# Films that contain oxygen: ionisation energy and electron affinity

Below are 13 films that contain oxygen with their ionisation energy and electron affinity. All values were calculated with LAK using VASP. All structures were relaxed with PBEsol before these calculations.

```
crystal          crystal structure    film  ionisation energy (eV)  electron affinity (eV)
ZrO2(001)                   P2_1/c  10.4 Å                     7.4                     3.5
MgO(10-10)                wurtzite  14.3 Å                     5.7                     2.3
NaNO2(100)                    Imm2   7.1 Å                     5.9                     3.0
Y2ScAlO6(11-20)              P-6m2   3.5 Å                     6.2                     2.3
Ta2O5(010)                    Pmmn  19.5 Å                     5.9                     4.4
HfTiO4(010)                     Pc  10.5 Å                     8.4                     4.6
MgV2O6(110)                   C2/m   6.5 Å                     7.9                     4.9
Cu2O(111)                    Pn-3m   9.8 Å                     4.9                     4.1
TiSiO4(110)                   Imm2   4.9 Å                     6.4                     5.6
GeSnO4(010)                   Cmmm   9.8 Å                     7.5                     6.0
SnSiO4(010)                   Cmmm   6.4 Å                     7.9                     5.6
KSbO2(001)                    C2/c   4.6 Å                     4.7                     2.0
CaMnO3(100)                   Pnma  10.6 Å                     6.3                     5.6
```

On the whole, the ionisation energy rises with the electron affinity. Compare Cu2O(111) with Y2ScAlO6(11-20): the electron affinity is 4.1 eV against 2.3 eV, so larger for Cu2O(111), while the ionisation energy of Cu2O(111) is lower, 4.9 eV against 6.2 eV. The electron affinity of GeSnO4(010) is the largest in the table, at 6.0 eV, and that of KSbO2(001) the smallest, at 2.0 eV.